# Density and volume per atom of crystals that contain oxygen

The density and volume per atom shown for these 12 crystals that contain oxygen are calculated values, obtained with RPBE in VASP. Unlike the other columns, the mean atomic mass comes straight from the formula rather than from the calculations.

| crystal | mean atomic mass (u) | density (g/cm³) | volume per atom (Å³) |
|---|---|---|---|
| PbO2 (rutile) | 79.73 | 8.64 | 15.32 |
| Sr3SnO (Pm-3m) | 79.51 | 4.57 | 28.92 |
| HfO2 (fluorite) | 70.16 | 10.51 | 11.09 |
| HfO2 (rutile) | 70.16 | 9.00 | 12.94 |
| CdO (wurtzite) | 64.20 | 6.02 | 17.71 |
| HfIn4SiO6 (P1) | 63.49 | 4.92 | 21.45 |
| ZrO2 (fluorite) | 41.07 | 5.99 | 11.38 |
| SrTiO3 (cubic perovskite) | 36.70 | 4.85 | 12.56 |
| Fe2O3 (R-3c) | 31.94 | 5.70 | 9.31 |
| SiO2 (P6_322) | 20.03 | 2.02 | 16.45 |
| SiO2 (rutile) | 20.03 | 4.06 | 8.19 |
| SiO2 (P6_422) | 20.03 | 2.34 | 14.22 |

The highest density in the table belongs to HfO2 (fluorite), at 10.51 g/cm³, and the lowest density to SiO2 (P6_322), at 2.02 g/cm³. Sorting the table by mean atomic mass reveals a broad trend: crystals with a higher mean atomic mass mostly have a higher density too.

Sr3SnO and ZrO2 do not fit the pattern. The mean atomic mass of Sr3SnO, 79.51 u, is higher than that of ZrO2, 41.07 u, but its density is lower: 4.57 g/cm³ versus 5.99 g/cm³. Each atom of Sr3SnO occupies 28.92 Å³, each atom of ZrO2 only 11.38 Å³. Since density equals mean atomic mass divided by volume per atom, this difference in volume is enough to make Sr3SnO the less dense crystal despite its heavier atoms.